## Formation energy, mean nearest-neighbour distance and density in a set of crystals that contain oxygen

This table reports calculated formation energy, mean nearest-neighbour distance and density for 13 crystals that contain oxygen. The calculations were made with MACE-MPA-0 in MACE. Unlike the other columns, the mean atomic mass was not calculated but derived from the formula of each crystal.

| crystal | structure | formation energy (eV/atom) | mean nearest-neighbour distance (Å) | mean atomic mass (u) | density (g/cm³) |
|---|---|---|---|---|---|
| PtIrO4 | P-42_1m | -0.773 | 1.99 | 75 | 11.169 |
| LaLuO3 | I4/mcm | -3.615 | 2.22 | 72 | 8.235 |
| Zr2SnPb3O9 | Cmmm | -2.203 | 2.21 | 71 | 8.066 |
| Ru2SnPbO6 | P4/mmm | -1.007 | 2.16 | 62 | 8.116 |
| Ce2HfO6 | Immm | -3.602 | 2.25 | 62 | 8.072 |
| Sr2ZrHfO6 | Pmm2 | -3.438 | 2.19 | 54 | 6.167 |
| MgCd2SnO4 | Amm2 | -1.475 | 2.08 | 54 | 5.801 |
| Ba2TiSnO6 | Pmm2 | -2.768 | 2.15 | 54 | 6.374 |
| Mg2ZnCd3O6 | Cm | -1.739 | 2.05 | 46 | 5.239 |
| SrCaZrSnO6 | F-43m | -2.812 | 2.23 | 43 | 5.109 |
| Sr4Ti2NbSnO12 | I4/mmm | -2.975 | 2.14 | 42 | 5.419 |
| LaNO4 | I4_1/amd | -1.579 | 1.57 | 36 | 4.731 |
| Si2GeSnO8 | P1 | -2.305 | 1.70 | 31 | 2.936 |

Among these crystals, the density reaches its maximum of 11.169 g/cm³ for PtIrO4 and its minimum of 2.936 g/cm³ for Si2GeSnO8. Crystals with a higher density mostly have a higher mean atomic mass as well. Ru2SnPbO6 does not fit this tendency: its density is higher than that of Zr2SnPb3O9 (8.116 g/cm³ against 8.066 g/cm³), yet its mean atomic mass is lower (62 u against 71 u).